For 14 crystals of two elements, we collect here the density of states near the Fermi level and Fermi velocity as calculated with LDA using FLEUR MaX-R8.1. We used crystal structures relaxed earlier with PBEsol. Note on the columns: the mean atomic mass is derived from the formula, not from the calculations.

```
crystal,DOS within 0.2 eV of the Fermi level (states/eV per atom),mean Fermi velocity (×10⁵ m/s),mean atomic mass (u)
NaSn2 (Fmmm),0.426,9.255,86.80
AlCu (P4/nmm),0.243,8.833,45.26
Zn3Pd (P-6m2),0.322,7.891,75.64
LaPd3 (Cu3Au type),0.237,7.525,114.54
ZrC (rock salt),0.153,5.549,51.62
LiAl (Fd-3m),0.182,5.368,16.96
TiRu (R-3m),0.801,5.262,74.47
ZrRh3 (Cu3Au type),0.870,4.447,99.99
NiO (rock salt),0.925,4.180,37.35
MnAl3 (Cu3Au type),0.582,3.964,33.97
IrMo3 (Pmm2),1.034,3.661,120.02
Ta3Ni (Cu3Au type),1.180,3.656,150.39
NiCu (WC type),0.854,3.378,61.12
SmS (rock salt),4.636,0.502,91.21
```

Among these crystals, NaSn2 has the highest Fermi velocity at 9.255 ×10⁵ m/s, while SmS has the lowest at 0.502 ×10⁵ m/s. The Fermi velocity and the density of states near the Fermi level tend to run counter to each other, with a higher Fermi velocity generally accompanied by a lower density of states near the Fermi level. Not every crystal follows this pattern. Compare NaSn2 and ZrC, whose Fermi velocity values are 9.255 ×10⁵ m/s and 5.549 ×10⁵ m/s, respectively. Although the Fermi velocity of NaSn2 is higher, its density of states near the Fermi level (0.426 states/eV per atom) is higher than that of ZrC (0.153 states/eV per atom).